I calculated the band gap on the k-point mesh and formation energy of 12 crystals that contain iron with PBE+U, using VASP 6.6.1, and collected the results in the table below. A gap below 0.1 eV counts as zero. The mean atomic mass follows from the chemical formula alone, so it is not a computed result.

| crystal | structure | mean atomic mass (u) | gap on the k-point mesh (eV) | formation energy (eV/atom) |
|---|---|---|---|---|
| K3FeNi2F9 | P6_3/mmc | 30.77 | 3.57 | -2.708 |
| K2Fe2As2O9 | P-1 | 32.25 | 3.11 | -1.857 |
| K3Fe2NiF9 | P4/mmm | 30.58 | 2.52 | -2.756 |
| MnFeCO4 | Pnma | 26.68 | 2.42 | -1.801 |
| Cs2Fe2Te2O7 | P2_1/m | 57.28 | 2.22 | -1.651 |
| BaScFe2O5 | P4/nmm | 41.55 | 1.76 | -2.503 |
| Fe2SeO6 | P321 | 31.85 | 1.70 | -1.409 |
| Na2Fe3PdO6 | R-3m | 34.66 | 0.93 | -1.429 |
| FePbBiO5 | C2/m | 69.00 | 0.61 | -1.398 |
| Sr2Ca2Fe9O17 | C2 | 34.33 | 0.15 | -2.120 |
| TiFeRuO5 | P-1 | 35.60 | 0.00 | -2.080 |
| Eu6TlFeNi | Immm | 136.74 | 0.00 | -0.037 |

I split the table into the 3 crystals that contain potassium and the others. The mean band gap on the k-point mesh is 3.07 eV for the first group and 1.09 eV for the second. Most crystals with a larger band gap on the k-point mesh come out with a lower mean atomic mass. This does not hold for Cs2Fe2Te2O7 and Sr2Ca2Fe9O17: Cs2Fe2Te2O7 has the larger band gap on the k-point mesh of the two, 2.22 eV against 0.15 eV, and still the higher mean atomic mass, 57.28 u against 34.33 u.

Whether each of these crystals can be made is not something these calculations can tell. A few exist only on paper.